**Calculated maximum atomic spin moment and maximum gap near the Fermi level of point defects in crystals that contain oxygen**

The table lists maximum atomic spin moment and maximum gap near the Fermi level for 9 point defects in crystals that contain oxygen, all calculated with AM05 in SIESTA. All structures come from an earlier relaxation with PBE, a different method.

| crystal | crystal structure | defect | max. spin moment of an atom (μB) | max. gap near the Fermi level (eV) |
|---|---|---|---|---|
| Na3VH6O7 | R3 | Na vacancy, cell of 33 atoms | 0.26 | 3.92 |
| MgSeO4 | Cmcm | Nb-doped, cell of 36 atoms | 0.28 | 2.73 |
| Al2GaInO6 | R3 | Ga vacancy, cell of 39 atoms | 0.41 | 2.88 |
| GaIn3O6 | R3 | In vacancy (site 1 of 3), cell of 39 atoms | 0.44 | 1.11 |
| GeSnO4 | Cmmm | Ge vacancy, cell of 23 atoms | 0.57 | 0.92 |
| Si2GeO6 | C2 | 4.17% N | 0.74 | 3.08 |
| LuVO4 | I4_1/a | V vacancy, cell of 23 atoms | 0.90 | 1.31 |
| AlFe2BiO6 | R3 | Al vacancy, cell of 39 atoms | 3.72 | 0.27 |
| MnSnO3 | R-3 | Mn-on-Sn antisite, cell of 40 atoms | 4.46 | 0.28 |

In most cases, the maximum atomic spin moment is smaller where the maximum gap near the Fermi level is larger. Si2GeO6 with 4.17% N runs against this: its maximum gap near the Fermi level is larger than that of Nb-doped MgSeO4 (3.08 eV against 2.73 eV), yet its maximum atomic spin moment, 0.74 μB, is larger than the 0.28 μB of Nb-doped MgSeO4.